**Change in volume per atom and distance to the site's neighbours of point defects in crystals that contain hafnium**

The table below lists the change in volume per atom and distance to the site's neighbours of 10 point defects in crystals that contain hafnium, all calculated with SevenNet-l3i5 in SevenNet.

<table>
<tr><th>crystal</th><th>crystal structure</th><th>defect</th><th>change in volume (%)</th><th>mean distance to neighbours (Å)</th></tr>
<tr><td>Cs2BaHfS4</td><td>P-3m1</td><td>K-doped, cell of 32 atoms</td><td>-0.76</td><td>3.2151</td></tr>
<tr><td>Zr3Hf5N8</td><td>P2/m</td><td>6.25% C</td><td>0.48</td><td>2.2769</td></tr>
<tr><td>Hf4InN3</td><td>P6_3/mmc</td><td>P-doped, cell of 48 atoms</td><td>1.44</td><td>2.4326</td></tr>
<tr><td>Zr3HfC4</td><td>P4/mmm</td><td>W-doped, cell of 32 atoms</td><td>-1.41</td><td>2.2589</td></tr>
<tr><td>Hf3Ti5Si8</td><td>Pm</td><td>12.5% Al</td><td>1.96</td><td>2.6832</td></tr>
<tr><td>Hf3TaC2N2</td><td>R-3m</td><td>Zr-doped, cell of 32 atoms</td><td>0.25</td><td>2.2864</td></tr>
<tr><td>Hf5Si3</td><td>P6_3/mcm</td><td>5% Zr</td><td>0.26</td><td>3.1989</td></tr>
<tr><td>HfGeSn2N4</td><td>Cm</td><td>Al-doped, cell of 32 atoms</td><td>-0.39</td><td>1.9062</td></tr>
<tr><td>Hf2Al4C5</td><td>R-3m</td><td>8.33% In</td><td>2.09</td><td>2.2553</td></tr>
<tr><td>ZrHf2TiO8</td><td>P-42m</td><td>Ta-doped, cell of 24 atoms</td><td>-0.28</td><td>2.1866</td></tr>
</table>

There is no obvious tendency linking change in volume per atom and distance to the site's neighbours among these crystals. Reading down the distance to the site's neighbours column, K-doped Cs2BaHfS4 has the largest value at 3.2151 Å, and Al-doped HfGeSn2N4 has the smallest at 1.9062 Å.